Static permittivity, electronic permittivity and minimum optical phonon frequency computed for a set of crystals that contain aluminium

Calculations with PBEsol in VASP gave the static permittivity, electronic permittivity and minimum optical phonon frequency of the 11 crystals that contain aluminium listed here. Mean atomic masses were taken from the formulas and did not come from the calculations.

```
crystal      structure  static relative permittivity  electronic relative permittivity  min. optical phonon at Γ (cm⁻¹)  mean atomic mass (u)
LaAlO3            P3m1                         24.04                             4.673                            109.8                    43
ScAl3O6             Cm                         10.70                             3.551                            140.5                    22
VAlO4             Cmcm                          9.35                             4.142                            180.2                    24
Al2GaB3N6         P3m1                         10.10                             5.067                            103.8                    20
Al4GaP5            R3m                         10.95                             8.759                             65.2                    33
Al5As3P2           R3m                         11.12                             9.025                             53.4                    42
ScAlBi2O6        P-6m2                         37.77                             5.680                             48.9                    59
Al2CS            I-42d                         10.75                             6.703                            183.4                    25
MgZnAl4S8        F-43m                         10.81                             6.108                            123.3                    32
LiAl3As2Se2      P-4m2                          9.35                             6.993                             60.3                    49
TaAlO4          I4_1md                         29.79                             4.746                             98.2                    45
```

Minimum optical phonon frequency and mean atomic mass tended to move in opposite directions: where the minimum optical phonon frequency was higher, the mean atomic mass was mostly lower. One exception was Al2CS: its minimum optical phonon frequency was higher than that of Al2GaB3N6 (183.4 cm⁻¹ against 103.8 cm⁻¹), yet its mean atomic mass was higher (25 u against 20 u). The calculated minimum optical phonon frequency was highest for Al2CS (183.4 cm⁻¹) and lowest for ScAlBi2O6 (48.9 cm⁻¹). Calculations of this kind did not show whether all of these crystals can be made, and some exist only on paper.